### Results for crystals of space group R3m: minimum direct gap and effective electron mass

The table covers 6 crystals of space group R3m. Their minimum direct gap and effective electron mass were obtained from calculations with LDA in VASP. Geometries were taken from a prior relaxation with PBE+D3(BJ). Mean atomic masses are taken from the chemical formula, not calculated.

| crystal | minimum direct gap (eV) | electron mass (mₑ) | mean atomic mass (u) |
|---|---|---|---|
| LuTlAsCl | 2.136 | 0.7 | 122.43 |
| MoSe2 | 1.544 | 0.5 | 84.63 |
| MoTeSe | 1.388 | 0.5 | 100.84 |
| CuHClF | 0.999 | 0.3 | 29.75 |
| ZnPbTeSe | 0.988 | 0.3 | 119.79 |
| NaBiAsBr | 0.949 | 0.3 | 96.70 |

A larger minimum direct gap mostly goes with a larger effective electron mass. LuTlAsCl has the largest minimum direct gap in the table (2.136 eV), and NaBiAsBr has the smallest minimum direct gap (0.949 eV).